### The density of states near the Fermi level and maximum shift of a host atom of point defects in crystals that contain sulfur

Below are the density of states near the Fermi level and maximum shift of a host atom of 9 point defects in crystals that contain sulfur. None of these numbers comes from experiment. They were all calculated in VASP 6.6.1 at the PBE+D3(BJ) level.

| crystal | crystal structure | defect | DOS within 0.4 eV of the Fermi level (states/eV per atom) | max. shift of a host atom (Å) |
|---|---|---|---|---|
| TaWMo2S8 | Pmm2 | Ta interstitial, cell of 25 atoms | 0.26 | 2.998 |
| TaNbS4 | P6_3/mmc | S vacancy (next to 3 Nb), cell of 35 atoms | 0.55 | 0.337 |
| NbWSe2S2 | P3m1 | S-on-W antisite, cell of 24 atoms | 0.55 | 0.177 |
| TiMoSe2S2 | P3m1 | Mo vacancy (next to 3 S and 3 Se), cell of 35 atoms | 0.49 | 0.167 |
| Pt3Se5S | P3m1 | Pt-on-S antisite, cell of 36 atoms | 0.23 | 0.116 |
| TaWTeS3 | P3m1 | Te vacancy, cell of 23 atoms | 0.41 | 0.110 |
| Pt3Te2Se3S | P3m1 | Se-on-Te antisite (site 2 of 2), cell of 36 atoms | 0.30 | 0.094 |
| VWSe2S2 | P3m1 | Se vacancy (next to 3 W), cell of 23 atoms | 0.33 | 0.076 |
| Ta2W2SeS7 | P3m1 | Se-on-S antisite (site 7 of 7), cell of 36 atoms | 0.32 | 0.049 |

Look at the maximum shift of a host atom and density of states near the Fermi level columns side by side. No clear trend appears in this set.